Using TASK in GPAW, we computed the minimum direct gaps of 10 crystals that contain zirconium. The table summarizes what came out. Keep in mind that the geometries come from an earlier relaxation with HSE06. The mean atomic mass follows from the formula, so it does not depend on the method used.

```
crystal	minimum direct gap (eV)	mean atomic mass (u)
ZrSiO4 (I4_1/amd)	6.177	30.6
ZrO2 (P4_2/nmc)	5.353	41.1
CaZrO3 (I4/mcm)	5.029	35.9
SrZrO3 (I4/mcm)	4.987	45.4
ZrSnPb2O6 (Pmm2)	4.199	72.0
Zr2HfTiO8 (Cmm2)	3.583	44.7
ZrZnO3 (I4/mcm)	2.090	40.9
ZrSiSe4 (I4_1/amd)	1.936	72.5
BaZrN2 (P4/nmm)	1.913	64.1
Zr2HfSiC4 (P3m1)	1.490	54.6
```

The minimum direct gap spans a range from 1.490 eV for Zr2HfSiC4 up to 6.177 eV for ZrSiO4. In most rows, a larger minimum direct gap is paired with a lower mean atomic mass. Treat this as a tendency, not a rule. When SrZrO3 and ZrZnO3 are compared, the tendency is reversed: SrZrO3 has the larger minimum direct gap, 4.987 eV against 2.090 eV, yet its mean atomic mass is higher, 45.4 u against 40.9 u. For the 7 crystals that contain oxygen, the mean minimum direct gap comes to 4.488 eV. For all others it comes to 1.780 eV.